## A comparison of crystals that contain oxygen by shear modulus and elastic constant C13

This table contains 17 crystals that contain oxygen together with their shear modulus and elastic constant C13. None of the values were taken from elsewhere, since I calculated all of them with MACE-MPA-0 in MACE.

| crystal | structure | shear modulus (GPa) | C13 (GPa) |
|---|---|---|---|
| Al3GaO6 | R3 | 128 | 117.74 |
| RuBiO3 | R3m | 43 | 85.45 |
| GaInO3 | R-3 | 72 | 104.96 |
| Sr2ZrSnO6 | P4/m | 83 | 86.90 |
| CaLa2SiO6 | R-3 | 50 | 94.76 |
| Be3PbO4 | P-62c | 62 | 51.40 |
| ZrGe2SnO6 | P4/mmm | 58 | 89.93 |
| Pt3PO4F3 | R3 | 16 | 21.23 |
| NaNbO3 | R-3 | 36 | 21.59 |
| TiSiO4 | I4_1md | 141 | 173.88 |
| Li8RhO6 | P6_3cm | 33 | 52.98 |
| LiAgIr2O6 | R3 | 54 | 133.45 |
| Mg6SnO7 | R-3m | 60 | 64.78 |
| Ca3ZnO4 | P-6m2 | 29 | 55.75 |
| ScAl2InO6 | P-3m1 | 95 | 131.64 |
| MgZn4CdO6 | P3m1 | 33 | 86.89 |
| LiAlO2 | P4_12_12 | 54 | 63.86 |

- In general I found that a higher elastic constant C13 goes together with a higher shear modulus, but not in every case.
- I noticed at least one case that does not fit. With 86.89 GPa, the elastic constant C13 of MgZn4CdO6 is higher than the 51.40 GPa of Be3PbO4, but the shear modulus of MgZn4CdO6 is lower, at 33 GPa against 62 GPa.
- The comparison of LiAgIr2O6 with Sr2ZrSnO6 breaks the tendency too: LiAgIr2O6 has a higher elastic constant C13, 133.45 GPa rather than 86.90 GPa, but a shear modulus that is lower, 54 GPa rather than 83 GPa.
- The elastic constant C13 ranges from 21.23 GPa for Pt3PO4F3 to 173.88 GPa for TiSiO4.